Single layers that contain oxygen, calculated band gap, ionisation energy and electron affinity

For 9 single layers that contain oxygen, band gap, ionisation energy and electron affinity were calculated with r2SCAN using GPAW and are tabulated below. Before these calculations, each structure was relaxed with PBE.

```json
[
  {"crystal": "CuAuCl2O4", "band gap (eV)": 1.01, "ionisation energy (eV)": 7.13, "electron affinity (eV)": 6.122},
  {"crystal": "CuAuO4F2", "band gap (eV)": 1.27, "ionisation energy (eV)": 7.31, "electron affinity (eV)": 6.043},
  {"crystal": "TaNbSe2O2", "band gap (eV)": 0.16, "ionisation energy (eV)": 6.18, "electron affinity (eV)": 6.022},
  {"crystal": "CuAuBr2O4", "band gap (eV)": 0.87, "ionisation energy (eV)": 6.85, "electron affinity (eV)": 5.983},
  {"crystal": "SnO2", "band gap (eV)": 3.15, "ionisation energy (eV)": 8.75, "electron affinity (eV)": 5.607},
  {"crystal": "WO2", "band gap (eV)": 1.49, "ionisation energy (eV)": 6.67, "electron affinity (eV)": 5.180},
  {"crystal": "GeSnO2", "band gap (eV)": 2.68, "ionisation energy (eV)": 5.76, "electron affinity (eV)": 3.073},
  {"crystal": "HfO2", "band gap (eV)": 5.42, "ionisation energy (eV)": 8.26, "electron affinity (eV)": 2.841},
  {"crystal": "MgO", "band gap (eV)": 3.51, "ionisation energy (eV)": 5.19, "electron affinity (eV)": 1.683}
]
```

- The band gap ranges from 0.16 eV for TaNbSe2O2 to 5.42 eV for HfO2.
- Where the electron affinity is larger, the band gap is mostly smaller.
- CuAuCl2O4 is an exception: its electron affinity is larger than that of TaNbSe2O2 (6.122 eV against 6.022 eV), yet its band gap is larger (1.01 eV against 0.16 eV).
- For the 3 crystals that contain gold, the band gap averages 1.05 eV. The remaining crystals average 2.73 eV.